### Computed outward shift of the neighbours and defect formation energy across a set of platinum vacancies

All values of outward shift of the neighbours and defect formation energy in this table come from PET-MAD-S 1.6 calculations performed with UPET on 9 platinum vacancies.

\begin{tabular}{lrrrr}
\hline
crystal & crystal structure & defect & mean outward shift of neighbours (Å) & defect formation energy (eV) \\
\hline
Pt & fcc & Pt vacancy, cell of 26 atoms & -0.077 & 0.595 \\
GaPt6Sn & P4/mmm & Pt vacancy (next to 8 Pt and 4 Sn), cell of 31 atoms & -0.048 & 0.874 \\
CuPt & P4/mmm & Pt vacancy (next to 4 Cu and 8 Pt), cell of 23 atoms & -0.059 & 1.102 \\
Pt2Si3 & P6\_3/mmc & Pt vacancy, cell of 29 atoms & -0.116 & 1.319 \\
YGa3Pt & I-4m2 & Pt vacancy, cell of 24 atoms & -0.181 & 1.904 \\
PdPtSi2 & Pmc2\_1 & Pt vacancy, −2\% biaxial strain in the (001) plane, cell of 31 atoms & -0.102 & 1.990 \\
ThPt2 & cubic Laves & Pt vacancy, cell of 23 atoms & -0.136 & 2.357 \\
PdPtIr2Si4 & Pm & Pt vacancy, cell of 31 atoms & -0.077 & 2.387 \\
PtW & P4/mmm & Pt vacancy, cell of 31 atoms & -0.049 & 2.921 \\
\hline
\end{tabular}

For these entries, knowing the outward shift of the neighbours does not allow the defect formation energy to be judged in any clear way. At the upper end of the range of outward shift of the neighbours lies the Pt vacancy in GaPt6Sn with -0.048 Å, and at the lower end the Pt vacancy in YGa3Pt with -0.181 Å.